Calculated bulk modulus and mean nearest-neighbour distance of crystals of space group R-3

For 9 crystals of space group R-3, I computed the bulk modulus and mean nearest-neighbour distance with UPET at the PET-OMat-S+D3(BJ) level, and the results are collected in the following table.

| crystal | bulk modulus (GPa) | mean nearest-neighbour distance (Å) |
|---|---|---|
| Al6MoO12 | 224.3 | 1.871 |
| Al6TeO12 | 218.8 | 1.879 |
| LuScB2S6 | 75.0 | 1.973 |
| LaScB2S6 | 66.8 | 1.995 |
| Na2MoSnO6 | 139.8 | 2.015 |
| Cu2GeCl6 | 20.5 | 2.231 |
| HfSn2S6 | 41.1 | 2.567 |
| BiSbI6 | 11.3 | 3.039 |
| KBaI3 | 11.3 | 3.422 |

Where one crystal has a higher bulk modulus than another, its mean nearest-neighbour distance is in most cases smaller. Na2MoSnO6 does not fit this tendency: its bulk modulus is higher than that of LuScB2S6 (139.8 GPa against 75.0 GPa), yet its mean nearest-neighbour distance is larger (2.015 Å against 1.973 Å). Of the crystals in the table, 3 contain oxygen. Their mean bulk modulus is 194.3 GPa, compared with 37.7 GPa for the remaining ones.